Consider 7 crystals with the half-Heusler structure. For each of them, band gap, Young's modulus, lattice thermal conductivity at 300 K and lattice parameter a were calculated with PBEsol, using GPAW, and the results are collected in the table.

```
crystal,band gap (eV),Young's modulus (GPa),lattice thermal conductivity at 300 K (W/(m K)),a (Å)
LiZnP,1.151,132,10.4,5.686
TaCoSn,1.065,241,22.2,5.893
NbRhPb,0.812,148,12.0,6.211
TiPdGe,0.699,148,29.4,5.886
NbRhGe,0.626,198,34.7,5.911
HfPdGe,0.595,159,17.5,6.070
YNiBi,0.212,140,8.4,6.385
```

At the top of the range stands TaCoSn, with a Young's modulus of 241 GPa. At the bottom stands LiZnP, with 132 GPa. As a rule, though not without exceptions, a higher lattice thermal conductivity at 300 K goes together with a higher Young's modulus in this table. Compare TiPdGe with HfPdGe. With 29.4 W/(m K) against 17.5 W/(m K), TiPdGe has the higher lattice thermal conductivity at 300 K, and still its Young's modulus is lower: 148 GPa against 159 GPa.